### Table of density of states near the Fermi level, distance to the site's neighbours and change in volume per atom for point defects in crystals that contain titanium

Below are 8 point defects in crystals that contain titanium. For each, the density of states near the Fermi level, distance to the site's neighbours and change in volume per atom are given. The values come from PBE+D3(BJ) calculations in the unnamed code.

| crystal | crystal structure | defect | DOS within 0.4 eV of the Fermi level (states/eV per atom) | mean distance to neighbours (Å) | change in volume (%) |
|---|---|---|---|---|---|
| TiSe2 | CdI2 type | S-doped, cell of 27 atoms | 0.31 | 2.406 | -0.559 |
| HfTiTe4 | P-3m1 | Bi-doped, cell of 24 atoms | 0.46 | 3.020 | 3.849 |
| ZrTi2SnTe8 | P2/m | In-doped, cell of 48 atoms | 0.51 | 2.962 | -0.226 |
| Zr3TiSe7S | P3m1 | Sb-doped, cell of 36 atoms | 0.33 | 2.927 | -0.358 |
| ZrTi2Se5S | P3m1 | 20% Bi | 0.38 | 3.026 | 4.008 |
| TiSnS4 | P2/m | Ga-doped, cell of 24 atoms | 0.24 | 2.475 | -2.552 |
| HfTiSe2S2 | P2/m | 25% As | 0.30 | 2.625 | -2.660 |
| LiTi3S6 | P-3m1 | Zr-doped, cell of 40 atoms | 0.35 | 2.521 | 1.472 |

There is a positive tendency. Where the density of states near the Fermi level is higher, the change in volume per atom is mostly larger too. Compare In-doped ZrTi2SnTe8 and ZrTi2Se5S with 20% Bi. The density of states near the Fermi level of In-doped ZrTi2SnTe8 is higher: 0.51 states/eV per atom against 0.38 states/eV per atom. But its change in volume per atom is smaller: -0.226 % against 4.008 %.